For 7 crystals of space group C2/m, the band gap and maximum atomic spin moment were calculated with r2SCAN0, using the unnamed code, and are collected in the table. All structures had previously been relaxed using rVV10. Unlike the other columns, the mean atomic mass follows from the formula alone.

| crystal | mean atomic mass (u) | band gap (eV) | max. spin moment of an atom (μB) |
|---|---|---|---|
| MgMnBr2Cl2 | 51.7 | 5.636 | 4.56 |
| MnCoBr2Cl2 | 57.4 | 4.455 | 4.54 |
| MnNiBr2Cl2 | 57.4 | 4.469 | 4.54 |
| MnZnBr2Cl2 | 58.5 | 4.993 | 4.53 |
| CoCl2 | 43.3 | 5.548 | 2.73 |
| VCl2 | 40.6 | 5.753 | 2.51 |
| NiPS3 | 37.2 | 4.075 | 1.64 |

No consistent tendency links the band gap to the maximum atomic spin moment among the listed crystals. VCl2 shows the largest band gap of the table and NiPS3 the smallest.